## Results for crystals that contain carbon: formation energy, Fermi velocity and density

For 7 crystals that contain carbon, formation energy, Fermi velocity and density were calculated with LDA using SIESTA. The results are given below. Mean atomic masses are obtained from the formulas, not from the calculations.

```
crystal  structure  formation energy (eV/atom)  mean Fermi velocity (×10⁵ m/s)  density (g/cm³)  mean atomic mass (u)
GePb2C         R3m                       1.059                           8.297            8.377                124.76
TaGeSnC       P3m1                       0.381                           6.628            8.616                 96.08
TiPbSeC       P3m1                       0.042                           6.045            7.303                 86.51
ZrTaCN         R3m                      -1.493                           7.657           10.992                 74.55
HfVCN          R3m                      -1.385                           4.198           10.552                 63.86
ZrNbC2        R-3m                      -0.862                           6.339            7.399                 52.04
TiNbSiC        R3m                      -0.677                           4.053            5.716                 45.22
```

In general, where the Fermi velocity is higher, the mean atomic mass is higher too. Compare ZrTaCN (Fermi velocity 7.657 ×10⁵ m/s, mean atomic mass 74.55 u) with TaGeSnC (Fermi velocity 6.628 ×10⁵ m/s, mean atomic mass 96.08 u). Here the crystal with the higher Fermi velocity has the lower mean atomic mass. Fermi velocity ranges from 4.053 ×10⁵ m/s for TiNbSiC to 8.297 ×10⁵ m/s for GePb2C.